The minimum optical phonon frequency, elastic constant C44 and elastic constant C12 of 17 crystals of space group P3m1 were calculated with r2SCAN, using the unnamed plane-wave code, and are given in the table.

| crystal | min. optical phonon at Γ (cm⁻¹) | C44 (GPa) | C12 (GPa) |
|---|---|---|---|
| AlGaBN3 | 146.5 | 110.01 | 229.66 |
| Cu2AgRu | 60.4 | 41.43 | 175.87 |
| ZrTiVN3 | 159.5 | 202.20 | 146.63 |
| AlNiRh | 102.2 | 70.04 | 121.78 |
| TiCu | 83.2 | 40.94 | 108.01 |
| AuPdSnSb | 62.0 | 30.91 | 90.41 |
| SiPbC2 | 143.5 | 77.50 | 79.60 |
| Al3NiCu | 170.3 | 92.17 | 79.52 |
| Mg2Zn2SeS3 | 46.7 | 21.41 | 51.34 |
| AlGaInP3 | 61.1 | 40.24 | 48.77 |
| Ga4SbAs2P | 43.5 | 35.65 | 43.81 |
| In3AsP2 | 44.6 | 28.34 | 43.01 |
| Hg3TeSeS | 14.6 | 11.49 | 41.17 |
| Al2BiAs | 46.0 | 25.73 | 38.61 |
| Mg3TeSeS | 26.7 | 13.46 | 37.34 |
| Ge11Pb | 28.2 | 35.34 | 37.02 |
| In6Sb3As2P | 25.0 | 22.11 | 34.33 |

The highest minimum optical phonon frequency belongs to Al3NiCu (170.3 cm⁻¹), the lowest minimum optical phonon frequency to Hg3TeSeS (14.6 cm⁻¹). Crystals with a higher elastic constant C44 mostly have a higher minimum optical phonon frequency, with some exceptions. Ge11Pb and Mg2Zn2SeS3 go against this: Ge11Pb has the higher elastic constant C44 (35.34 GPa against 21.41 GPa) but the lower minimum optical phonon frequency (28.2 cm⁻¹ against 46.7 cm⁻¹). Likewise, Cu2AgRu has a higher elastic constant C44 than AuPdSnSb (41.43 GPa vs. 30.91 GPa) but a lower minimum optical phonon frequency (60.4 cm⁻¹ vs. 62.0 cm⁻¹). For the 3 crystals that contain selenium, mean minimum optical phonon frequency is 29.3 cm⁻¹. For all others it is 84.0 cm⁻¹.